## Calculated effective hole mass and band gap of crystals that contain aluminium

10 crystals that contain aluminium listed. Their effective hole mass and band gap were calculated with PBEsol, run in VASP 6.6.1. The mean atomic mass column comes from the formula, not from the calculations.

| crystal | structure | hole mass (mₑ) | mean atomic mass (u) | band gap (eV) |
|---|---|---|---|---|
| Al4GaN5 | R-3m | 0.94 | 25 | 3.2 |
| AlInAs2 | Pmc2_1 | 0.14 | 73 | 0.7 |
| AlGa2InAsP3 | Pm | 0.18 | 56 | 0.9 |
| Al2Ag2S3O | C2 | 1.86 | 48 | 1.8 |
| AlGa5P6 | Pm | 0.23 | 47 | 1.5 |
| Y2Al3InN6 | C2/m | 0.48 | 38 | 1.4 |
| Al5GaIn2As8 | I-4m2 | 0.17 | 65 | 0.9 |
| Al2Ga3As5 | I-4m2 | 0.14 | 64 | 0.9 |
| AlB2AsP2 | I-4m2 | 0.28 | 31 | 0.4 |
| YAl3P4 | Cm | 1.08 | 37 | 1.5 |

Trend: larger effective hole mass, larger band gap. It holds for most rows, not all. One case that does not fit: AlB2AsP2 against Al5GaIn2As8. The effective hole mass of AlB2AsP2 is larger (0.28 mₑ against 0.17 mₑ). Its band gap is smaller (0.4 eV against 0.9 eV). For band gap, Al4GaN5 is at the top with 3.2 eV and AlB2AsP2 at the bottom with 0.4 eV. Of these crystals, 5 contain arsenic. Their band gaps average 0.8 eV, against 1.9 eV for the others.